For 7 crystals with the half-Heusler structure that contain bismuth, we calculated the formation energy, lattice parameter a and band gap with r2SCAN, using the unnamed code, and the results are collected in the table below. Unlike the other columns, the mean atomic mass comes from the formula rather than from the calculations.

| crystal | formation energy (eV/atom) | mean atomic mass (u) | a (Å) | band gap (eV) |
|---|---|---|---|---|
| VFeBi | 0.34 | 105.3 | 5.89 | 0.6 |
| YNiBi | -0.77 | 118.9 | 6.45 | 0.3 |
| HfRhBi | -0.74 | 163.5 | 6.38 | 0.5 |
| DyPtBi | -0.98 | 188.9 | 6.72 | 0.0 |
| ZrCoBi | -0.43 | 119.7 | 6.18 | 1.1 |
| LaNiBi | -0.76 | 135.5 | 6.71 | 0.5 |
| LiMgBi | -0.32 | 80.1 | 6.51 | 0.0 |

There is a broad tendency for the band gap to be smaller in crystals whose lattice parameter a is larger. An exception is LaNiBi: its lattice parameter a is larger than that of YNiBi (6.71 Å against 6.45 Å), yet its band gap is larger (0.5 eV against 0.3 eV). With an almost equal lattice parameter a, 6.72 Å for DyPtBi and 6.71 Å for LaNiBi, the two crystals still differ clearly in their band gap: 0.0 eV against 0.5 eV.